The table lists 9 crystals that contain tellurium with their minimum optical phonon frequency and density, all calculated with SevenNet-l3i5 in SevenNet 0.13.0.

| crystal | min. optical phonon at Γ (cm⁻¹) | density (g/cm³) |
|---|---|---|
| Ta4AlTe8 (F-43m) | 44 | 8.232 |
| Sn2TeN (Pmm2) | −33 | 6.927 |
| Co2WTeO8 (P2) | 106 | 6.731 |
| NbMoTe2Se2 (P2/m) | −105 | 6.282 |
| Ca2SnTeO6 (C2/m) | −25 | 5.110 |
| CaTi2PbTeO5 (Amm2) | 40 | 5.059 |
| Mg4SnTe2S3 (I4mm) | −74 | 4.097 |
| Mg5TeS4 (I4/m) | 68 | 3.210 |
| Na4CaTe2Cl2 (I4/mmm) | −34 | 2.971 |

Of the crystals in the table, Co2WTeO8 has the highest minimum optical phonon frequency, 106 cm⁻¹, and NbMoTe2Se2 the lowest, −105 cm⁻¹. Knowing the minimum optical phonon frequency of a crystal in this set says little about its density. Split by whether they contain tin, the crystals give mean minimum optical phonon frequencies of −44 cm⁻¹ (the 3 that do) and 20 cm⁻¹ (the rest). Imaginary phonon frequencies are listed here with a minus sign. So a negative number in the table means the structure cannot be stable in this form.